### Calculated surface energy and mean nearest-neighbour distance of films with (10-10) faces

Using UPET with PET-OMat-S, I calculated the surface energy and mean nearest-neighbour distance of 18 films with (10-10) faces, and these are the values.

| crystal | crystal structure | film | surface energy (J/m²) | mean nearest-neighbour distance (Å) |
|---|---|---|---|---|
| Ta2C(10-10) | CdI2 type | 8.1 Å | 3.22 | 2.15 |
| Ta2VC3(10-10) | P-3m1 | 5.4 Å | 3.02 | 2.01 |
| TiMoC2(10-10) | R-3m | 5.3 Å | 2.95 | 1.99 |
| Ru(10-10) | hcp | 11.6 Å | 2.83 | 2.63 |
| Al2InN3(10-10) | P-3m1 | 10.5 Å | 2.61 | 1.96 |
| ZrTiN2(10-10) | R-3m | 4.5 Å | 2.46 | 2.01 |
| TiCrP(10-10) | P-62m | 5.5 Å | 2.35 | 2.39 |
| FeGe(10-10) | P6/mmm | 10.0 Å | 1.46 | 2.43 |
| Si2C(10-10) | P-3m1 | 5.5 Å | 1.36 | 1.85 |
| Pd(10-10) | hcp | 4.8 Å | 1.30 | 2.69 |
| ZnCo(10-10) | P6/mmm | 7.1 Å | 1.26 | 2.44 |
| AlAs(10-10) | wurtzite | 3.5 Å | 0.53 | 2.42 |
| InAg3(10-10) | P-3m1 | 7.8 Å | 0.44 | 2.90 |
| AlSb(10-10) | wurtzite | 3.8 Å | 0.42 | 2.65 |
| Na3P(10-10) | P6_3/mmc | 4.3 Å | 0.40 | 2.67 |
| K3P(10-10) | P6_3/mmc | 9.9 Å | 0.33 | 3.13 |
| Pb3Te2Se(10-10) | P-3m1 | 11.6 Å | 0.32 | 3.04 |
| K3I2Br(10-10) | P-3m1 | 17.2 Å | 0.21 | 3.38 |

Crystals with a higher surface energy mostly have a smaller mean nearest-neighbour distance. One exception is Ta2C(10-10): its surface energy is higher than that of Si2C(10-10) (3.22 J/m² against 1.36 J/m²), yet its mean nearest-neighbour distance is larger (2.15 Å against 1.85 Å). K3I2Br(10-10) has the largest mean nearest-neighbour distance in the table (3.38 Å), and Si2C(10-10) has the smallest mean nearest-neighbour distance (1.85 Å).